### Point defects in crystals that contain nickel compared by density of states near the Fermi level, change in volume per atom and distance to the site's neighbours

For 10 point defects in crystals that contain nickel, the density of states near the Fermi level, change in volume per atom and distance to the site's neighbours listed here come from calculations with LDA, carried out in SIESTA.

| crystal | crystal structure | defect | DOS within 0.4 eV of the Fermi level (states/eV per atom) | change in volume (%) | mean distance to neighbours (Å) |
|---|---|---|---|---|---|
| YNi2Si2 | I4/mmm | 25% Cu | 0.485 | 1.135 | 2.3163 |
| NiSi2 | fluorite | Pt-doped, cell of 24 atoms | 0.282 | 3.120 | 2.4386 |
| Al3Ni | P-6m2 | 25% Cu | 0.405 | 0.884 | 2.4695 |
| NiSi | P2_13 | 25% Al | 0.383 | 10.884 | 2.4976 |
| AlNi2As | Pmn2_1 | 25% Zn, −0.8% biaxial strain in the (001) plane | 0.369 | -0.787 | 2.5238 |
| Ti3Co2NiSi3 | Amm2 | 16.7% In | 0.694 | 4.702 | 2.6070 |
| FeCoNiPd | Pmmm | 25% Au | 0.860 | 3.912 | 2.6270 |
| NiPt3 | Cu3Au type | 16.7% Zn | 1.086 | -2.323 | 2.6663 |
| Ni3Sn2S2 | R-3m | 25% As | 0.476 | -1.960 | 2.6892 |
| Al3NiRu2 | Cmmm | 25% Au, +0.75% biaxial strain in the (001) plane | 0.353 | 1.163 | 2.7493 |

Knowing the distance to the site's neighbours of a crystal here says little about its change in volume per atom, as the two do not follow each other in any clear way.